Table of band gap and ionisation energy: single layers

The following table holds 13 single layers together with their band gap and ionisation energy, all calculated by me with LDA in GPAW. The geometries come from a prior relaxation with rVV10.

```
crystal     band gap (eV)  ionisation energy (eV)
HfIn2Se3             0.43                   4.327
GeSe                 1.19                   4.963
WMoTe4               1.01                   5.060
GeS                  1.63                   5.255
SnSb2Te4             0.60                   5.261
Al2Ge2Se5            0.18                   5.600
TiGaCl6              0.24                   5.607
Bi4Se3S3             0.96                   5.627
SnO                  2.48                   5.668
Cr2SiGeSe6           0.78                   5.878
BN                   4.52                   6.139
InBiI2Br4            2.04                   6.589
FeCl3                0.19                   7.084
```

In this table I find no clear relation between the ionisation energy and the band gap. Among these crystals, the ionisation energy of FeCl3 is highest, at 7.084 eV, while that of HfIn2Se3 is lowest, at 4.327 eV. Nearly the same ionisation energy does not mean the same band gap here: Al2Ge2Se5 has 5.600 eV and 0.18 eV, SnO has 5.668 eV and 2.48 eV.